Each row gives the calculated shear modulus, Poisson's ratio and volume per atom of one of 12 elemental crystals (optB88-vdW, SIESTA 5.4.2).

| crystal | structure | shear modulus (GPa) | Poisson's ratio | volume per atom (Å³) |
|---|---|---|---|---|
| C | diamond | 500.4 | 0.07 | 5.9 |
| Ru | fcc | 181.5 | 0.25 | 14.0 |
| Te | P3_121 | 25.0 | 0.27 | 34.3 |
| La | fcc | 15.3 | 0.28 | 35.9 |
| Pm | fcc | 21.2 | 0.29 | 33.1 |
| Na | bcc | 4.3 | 0.31 | 35.6 |
| Li | fcc | 5.5 | 0.32 | 19.7 |
| Cu | hcp | 49.9 | 0.35 | 11.8 |
| Al | fcc | 20.4 | 0.36 | 16.9 |
| Ag | hcp | 27.1 | 0.37 | 17.9 |
| Te | Pm-3m | 13.7 | 0.38 | 33.6 |
| Cd | R-3m | 8.9 | 0.41 | 22.3 |

Of all entries, La has the largest volume per atom, at 35.9 Å³, while C has the smallest, at 5.9 Å³. Where the volume per atom is larger, the shear modulus tends to be lower. Te (P3_121) goes against this: its volume per atom is larger than that of Li (34.3 Å³ against 19.7 Å³), yet its shear modulus is higher (25.0 GPa against 5.5 GPa). The same holds for La relative to Cd: with 35.9 Å³ against 22.3 Å³, La has the larger volume per atom, and its shear modulus is nevertheless higher, at 15.3 GPa against 8.9 GPa.